The table below lists the distance to the site's neighbours and maximum gap near the Fermi level of 8 point defects in crystals that contain nitrogen, which I calculated with PBEsol in GPAW.

\begin{tabular}{lrrrr}
\hline
crystal & crystal structure & defect & mean distance to neighbours (Å) & max. gap near the Fermi level (eV) \\
\hline
Si3N4 & Fd-3m & 16.7\% Fe & 1.9306 & 0.2 \\
NaNO3 & R-3c & 16.7\% Cl & 2.5464 & 1.7 \\
Ge3N4 & P6\_3/m & Se-doped, cell of 28 atoms & 2.3540 & 0.7 \\
SiGe5N8 & F-43m & S-doped, cell of 28 atoms & 2.2995 & 0.6 \\
SiGeSnN4 & I2\_12\_12\_1 & Ce-doped, cell of 28 atoms & 2.2137 & 1.3 \\
ScInN2 & P3m1 & Sn-doped, −1\% biaxial strain in the (0001) plane, cell of 36 atoms & 2.0883 & 1.3 \\
Y2ScInN4 & R-3m & Hf-doped, cell of 32 atoms & 2.2707 & 0.7 \\
HfSi4GeN8 & F-43m & 12.5\% O & 2.0266 & 1.9 \\
\hline
\end{tabular}

Of all the crystals in the table, HfSi4GeN8 with 12.5% O came out with the largest maximum gap near the Fermi level, 1.9 eV, while Si3N4 with 16.7% Fe came out with the smallest maximum gap near the Fermi level, 0.2 eV. Plotting the distance to the site's neighbours against the maximum gap near the Fermi level for these crystals gave no clear pattern.